For 7 crystals that contain lithium, the elastic constant C12, elastic constant C44, elastic constant C11 and band gap were obtained from r2SCAN calculations in the unnamed code and are collected in the following table.

```json
[
  {"crystal": "Li2NbF6", "structure": "P-31m", "C12 (GPa)": 44, "C44 (GPa)": 46.5, "C11 (GPa)": 99.9, "band gap (eV)": 0.0},
  {"crystal": "Li2ZrF6", "structure": "P-31m", "C12 (GPa)": 33, "C44 (GPa)": 52.7, "C11 (GPa)": 108.6, "band gap (eV)": 7.5},
  {"crystal": "Li2HfF6", "structure": "P-31m", "C12 (GPa)": 33, "C44 (GPa)": 53.2, "C11 (GPa)": 110.7, "band gap (eV)": 8.3},
  {"crystal": "LiYRhSb", "structure": "F-43m", "C12 (GPa)": 77, "C44 (GPa)": 65.2, "C11 (GPa)": 157.2, "band gap (eV)": 0.9},
  {"crystal": "LiTaO3", "structure": "cubic perovskite", "C12 (GPa)": 78, "C44 (GPa)": 74.9, "C11 (GPa)": 485.2, "band gap (eV)": 2.9},
  {"crystal": "LiLuRhSb", "structure": "F-43m", "C12 (GPa)": 85, "C44 (GPa)": 75.2, "C11 (GPa)": 160.7, "band gap (eV)": 0.8},
  {"crystal": "LiScRhSb", "structure": "F-43m", "C12 (GPa)": 92, "C44 (GPa)": 83.4, "C11 (GPa)": 166.5, "band gap (eV)": 1.0}
]
```

Crystals with a higher elastic constant C12 tend to have a higher elastic constant C44 as well. This tendency does not hold for Li2NbF6 and Li2HfF6. Although Li2NbF6 has the higher elastic constant C12 of the two (44 GPa against 33 GPa), its elastic constant C44, 46.5 GPa, is lower than that of Li2HfF6, 53.2 GPa. Averaged over the 3 crystals that contain fluorine, the elastic constant C12 is 37 GPa. For the rest of the table, the average is 83 GPa.